### Calculated elastic constant C44, bulk modulus and Poisson's ratio of crystals of three elements

The table below lists the elastic constant C44, bulk modulus and Poisson's ratio of 10 crystals of three elements. I calculate all values with SevenNet-l3i5+D3(BJ) in SevenNet.

| crystal | structure | C44 (GPa) | bulk modulus (GPa) | Poisson's ratio |
|---|---|---|---|---|
| Ga3InS4 | P3m1 | 4 | 32.9 | 0.327 |
| GaInSe2 | R3m | 7 | 28.8 | 0.312 |
| Zr2Se3S | P3m1 | 14 | 40.5 | 0.270 |
| SiSbTe3 | R-3 | 18 | 29.4 | 0.279 |
| YNiSb | half-Heusler | 29 | 109.3 | 0.345 |
| NaNbO3 | R3c | 31 | 109.2 | 0.336 |
| GeCO4 | F-43m | 32 | 162.1 | 0.435 |
| LiTaO3 | R3c | 70 | 128.1 | 0.262 |
| ZrGeO4 | I4_1/amd | 77 | 199.5 | 0.323 |
| AlGaO3 | R32 | 99 | 220.6 | 0.282 |

GeCO4 has the highest Poisson's ratio in the table, 0.435, and LiTaO3 the lowest, 0.262. The bulk modulus tells you little about the Poisson's ratio here. The two show no clear link in this table.